Table of maximum atomic spin moment and work function for films with (111) faces

Calculations with PBE in Quantum ESPRESSO 7.5 give the maximum atomic spin moment and work function for each of the 10 films with (111) faces in the table. The crystal structures were relaxed beforehand with PBEsol.

| crystal | crystal structure | film | max. spin moment of an atom (μB) | work function (eV) |
|---|---|---|---|---|
| Fe3Ni2Pt3(111) | – | 8 Å, Pt at the surface | 2.8 | 5.2 |
| Fe3Ni(111) | – | 8 Å, Fe at the surface | 2.7 | 5.0 |
| Fe3Ni2Mo3(111) | – | 8 Å, Mo at the surface | 1.6 | 5.2 |
| TiNi2Si3(111) | – | 12 Å, Ti at the surface | 0.1 | 3.4 |
| Co3Au(111) | Cu3Au type | 8.4 Å | 1.9 | 5.1 |
| Ni2Cu3Pt3(111) | – | 8 Å, Pt at the surface | 0.3 | 5.5 |
| VNi2Si3(111) | – | 12 Å, V at the surface | 1.2 | 3.9 |
| Fe3Pt(111) | Cu3Au type | 8.5 Å | 2.8 | 4.9 |
| Ni(111) | – | 10 Å, Ni at the surface | 0.7 | 5.1 |
| Ni3Au2(111) | – | 10 Å, Au at the surface | 0.7 | 5.0 |

Among the crystals, 4 contain iron. Their mean maximum atomic spin moment is 2.5 μB, while the other crystals have a mean of 0.8 μB. In this table, the maximum atomic spin moment and the work function show no clear relation to each other.